## Density and volume per atom calculated for crystals of space group Cmcm

Below are the calculated density and volume per atom of 10 crystals of space group Cmcm. All values come from PBEsol calculations in VASP.

| crystal | density (g/cm³) | volume per atom (Å³) |
|---|---|---|
| Bi | 10.5 | 33.12 |
| InCl | 4.6 | 27.39 |
| ZnS | 4.3 | 18.68 |
| SnO | 6.5 | 17.33 |
| Ag | 10.7 | 16.67 |
| Al6Ru | 4.0 | 15.55 |
| HfN | 12.5 | 12.82 |
| CuO2 | 5.8 | 9.17 |
| AlO2 | 3.8 | 8.58 |
| CrB | 6.4 | 8.13 |

Bi shows the largest volume per atom in the table, 33.12 Å³, while CrB shows the smallest, 8.13 Å³. A plot of the volume per atom against the density would show no clear trend for this set. The density in g/cm³ is 1.6605 times the ratio of the mean atomic mass, in u, to the volume per atom, in Å³. Crystals that contain oxygen, 3 in this table, reach a mean volume per atom of 11.69 Å³. The remaining crystals have a mean of 18.91 Å³.